## Crystals that contain sulfur and their effective hole mass and band gap

I calculated the effective hole mass and band gap of 13 crystals that contain sulfur with rSCAN, running GPAW 26.7.0, and set out the values in the table below. The geometries come from an earlier relaxation with PBEsol.

```
crystal    structure  hole mass (mₑ)  band gap (eV)
CaS        rock salt             0.5            2.7
Ca2SeS        P4/mmm             0.5            2.6
BeCdSeS         P3m1             0.5            2.4
Zn3SeS2         P3m1             0.4            2.2
Al4TeSeS2         Pm             1.0            1.9
GaInS2        Pmn2_1             0.5            1.7
Ga4TeSeS2         Pm             0.7            1.6
Cu4SO          P-43m             0.4            1.4
Bi3AsS3          R3m             0.7            1.3
Ag4SO          P-43m             0.5            1.1
Ga2S3           R-3c             0.6            1.1
In2S3           R-3c             0.7            1.1
Tl3AsS3          R3m             0.4            1.0
```

No crystal in the table exceeds CaS in band gap (2.7 eV), and none falls below Tl3AsS3 (1.0 eV). Between band gap and effective hole mass the table shows no evident connection. Averaged over the 5 crystals that contain selenium, the band gap is 2.1 eV. For the remaining crystals the mean is 1.4 eV.